**Elastic constant C12, formation energy and Young's modulus of crystals that contain antimony: calculated values**

I calculated the elastic constant C12, formation energy and Young's modulus of 16 crystals that contain antimony with PET-MAD-S 1.6, using UPET, and the values are collected below.

\begin{tabular}{lrrrr}
\hline
crystal & structure & C12 (GPa) & formation energy (eV/atom) & Young's modulus (GPa) \\
\hline
Al2GaSbAs2 & I-4m2 & 24.20 & -0.41 & 88 \\
Ga5Sb4P & I-4 & 30.33 & -0.27 & 85 \\
Cu4SbAs & P4mm & 71.52 & 0.04 & 55 \\
Ga3InSb4 & P-4m2 & 17.56 & -0.22 & 66 \\
In3Sb2P & P3m1 & 31.66 & -0.23 & 58 \\
In6SbAs3N2 & P3m1 & 49.68 & -0.02 & 66 \\
K5Sr2Sb3 & I4/mmm & 11.50 & -0.81 & 27 \\
Li2PbSbP & P4mm & 28.66 & -0.19 & 22 \\
Cs2Mg2SbP & P4mm & 3.78 & -0.75 & 39 \\
Ga3InSb2N2 & R3m & 58.84 & 0.11 & 61 \\
In2SbP & P4/mmm & 57.89 & 0.02 & 89 \\
AlGaSbP & P3m1 & 38.74 & -0.30 & 85 \\
AlSb & zinc blende & 39.43 & -0.26 & 68 \\
Al8Sb3AsP4 & R3m & 39.60 & -0.46 & 90 \\
Cu2AgSb & P3m1 & 93.27 & 0.17 & 34 \\
BSbAsP & R3m & 69.66 & 0.03 & 70 \\
\hline
\end{tabular}

The elastic constant C12 ranges from 3.78 GPa for Cs2Mg2SbP to 93.27 GPa for Cu2AgSb. Most crystals with a higher formation energy also have a higher elastic constant C12. An exception to this tendency: Ga3InSb4 has a formation energy of -0.22 eV/atom, above the -0.46 eV/atom of Al8Sb3AsP4, but its elastic constant C12 (17.56 GPa) is lower than that of Al8Sb3AsP4 (39.60 GPa).